We start from a table of 6 crystals of space group Amm2. The columns give the formation energy and mean nearest-neighbour distance, which were obtained from PBEsol calculations run in the unnamed plane-wave code. Unlike the other columns, the mean atomic mass was not calculated with the method above but worked out from the formula.

```
crystal,mean atomic mass (u),formation energy (eV/atom),mean nearest-neighbour distance (Å)
Mg14GaMo,31.6,0.095,2.99
Sr2Cd5Pt5,142.7,-0.471,2.80
HfTa3CN3,96.9,-1.190,2.18
ZrNb3CN3,53.0,-1.216,2.18
TiTaNbN3,60.6,-1.402,2.18
Nb6PbO16,44.4,-2.591,1.97
```

Of all the crystals listed, Mg14GaMo has the largest mean nearest-neighbour distance, 2.99 Å, while Nb6PbO16 has the smallest, 1.97 Å. Now compare formation energy with mean nearest-neighbour distance. On the whole, the crystals with a higher formation energy are also the ones whose mean nearest-neighbour distance is larger.